For this comparison I took 7 crystals that contain molybdenum and calculated their density of states near the Fermi level, volume per atom and density with AM05, using VASP 6.6.1. Unlike the other values, the mean atomic mass comes straight from the chemical formula.

| crystal | DOS within 0.2 eV of the Fermi level (states/eV per atom) | mean atomic mass (u) | volume per atom (Å³) | density (g/cm³) |
|---|---|---|---|---|
| Co2MoB4 (Immm) | 0.26 | 36.7 | 8.0 | 7.6 |
| WMoN2 (P-3m1) | 0.43 | 77.0 | 9.8 | 13.0 |
| TaMo2N3 (P-62m) | 0.52 | 69.1 | 10.1 | 11.4 |
| HfMoCN (R3m) | 0.36 | 75.1 | 10.8 | 11.6 |
| W5Mo3 (R32) | 0.47 | 150.9 | 15.8 | 15.9 |
| HfMoSi (P-62m) | 1.02 | 100.8 | 16.0 | 10.4 |
| TaMo (P4/nmm) | 0.58 | 138.4 | 16.3 | 14.1 |

I see a general tendency for the density of states near the Fermi level to be higher when the volume per atom is larger. It is a tendency, not a law. The tendency does not hold for HfMoCN compared with WMoN2. Although the volume per atom of HfMoCN is larger (10.8 Å³ against 9.8 Å³), its density of states near the Fermi level, 0.36 states/eV per atom, is lower than the 0.43 states/eV per atom of WMoN2. The volume per atom barely separates W5Mo3 (15.8 Å³) from HfMoSi (16.0 Å³). The density of states near the Fermi level does, at 0.47 states/eV per atom against 1.02 states/eV per atom. Of all the crystals in the table, HfMoSi has the highest density of states near the Fermi level, 1.02 states/eV per atom. The lowest density of states near the Fermi level, 0.26 states/eV per atom, belongs to Co2MoB4.